Table of elastic constant C44, elastic constant C33 and mean nearest-neighbour distance for crystals of three elements

The table lists the elastic constant C44, elastic constant C33 and mean nearest-neighbour distance of 8 crystals of three elements, calculated with PET-OMat-S in UPET 0.3.1.

```
crystal,structure,C44 (GPa),C33 (GPa),mean nearest-neighbour distance (Å)
Co2NiPd,P4/mmm,113.52,226.54,2.5157
Bi2SbCl,R-3m,12.13,52.93,3.1018
Ru4SiGe3,R3,63.19,316.50,2.4363
Al2InBi3,P3m1,15.39,68.15,2.8194
CuSiP2,I-42d,23.04,110.48,2.2715
NbCoB,P-62m,173.95,361.28,2.2834
TlSbTe2,R-3m,19.44,33.54,3.1990
HfVSi2,R-3m,63.87,209.12,2.5389
```

Elastic constant C33 and mean nearest-neighbour distance mostly move in opposite directions in this set. Co2NiPd and CuSiP2 do not follow this: Co2NiPd has the higher elastic constant C33 (226.54 GPa against 110.48 GPa), but its mean nearest-neighbour distance is larger (2.5157 Å against 2.2715 Å).